This table collects calculated mean nearest-neighbour distance and formation energy for 12 crystals that contain tungsten, obtained with PBEsol in the unnamed plane-wave code.

| crystal | mean nearest-neighbour distance (Å) | formation energy (eV/atom) |
|---|---|---|
| NaEuHfWO6 (F-43m) | 2.1285 | -2.7356 |
| ZrHfW2O8 (P2/m) | 1.9976 | -2.5278 |
| WMo3O12 (P4) | 1.8053 | -2.0214 |
| TiWN (R3m) | 2.0772 | -0.8267 |
| TaWMoP3 (R3) | 2.4590 | -0.7537 |
| ZrW2N3 (I4/mmm) | 2.1310 | -0.5917 |
| TiWC (I-4m2) | 2.0411 | -0.4238 |
| AlIrWMo (Pmmm) | 2.6162 | -0.2593 |
| Al10WMo (P312) | 2.7357 | -0.2001 |
| TaWMoC3 (P3m1) | 2.1729 | -0.1464 |
| TaW6 (Fmmm) | 2.7252 | -0.0376 |
| VWMoC (P3m1) | 2.3155 | 0.1786 |

Al10WMo has the largest mean nearest-neighbour distance in the set, 2.7357 Å, while WMo3O12 has the smallest mean nearest-neighbour distance, 1.8053 Å. A larger mean nearest-neighbour distance mostly goes with a higher formation energy in this table.

Compared with VWMoC, Al10WMo goes against the tendency. Its mean nearest-neighbour distance is larger (2.7357 Å against 2.3155 Å), but its formation energy is lower (-0.2001 eV/atom against 0.1786 eV/atom). The mean nearest-neighbour distance is almost equal for NaEuHfWO6 and ZrW2N3, at 2.1285 Å and 2.1310 Å. Their formation energies differ clearly, at -2.7356 eV/atom and -0.5917 eV/atom.